The table covers 7 crystals that contain lead. Their minimum direct gap, effective electron mass and maximum zone-centre phonon frequency without LO shift were obtained from calculations with PBE+U in the unnamed code.

| crystal | structure | minimum direct gap (eV) | electron mass (mₑ) | max. phonon at Γ, no LO shift (cm⁻¹) |
|---|---|---|---|---|
| La2TiPbO6 | R-3 | 2.4 | 2.52 | 619.23 |
| La2HfPbO6 | R-3 | 2.8 | 2.15 | 628.41 |
| La2SnPbO6 | R-3 | 3.0 | 1.10 | 565.13 |
| ZrTi2Pb3O9 | P4/mmm | 2.2 | 0.98 | 706.18 |
| HfTi2Pb3O9 | P4/mmm | 2.2 | 0.97 | 713.58 |
| Ti2SnPb3O9 | P4/mmm | 2.3 | 0.94 | 720.16 |
| Ba2TiPbO6 | P4/mmm | 1.1 | 0.29 | 674.33 |

In the table, Ba2TiPbO6 has the smallest effective electron mass, 0.29 mₑ, and La2TiPbO6 the largest, 2.52 mₑ. Where the effective electron mass is larger, the minimum direct gap is usually larger too. La2TiPbO6 has a larger effective electron mass than La2SnPbO6, 2.52 mₑ against 1.10 mₑ, but a smaller minimum direct gap, 2.4 eV against 3.0 eV. This runs against the trend. The 3 crystals that contain lanthanum have a mean effective electron mass of 1.92 mₑ. For the others, the mean is 0.79 mₑ.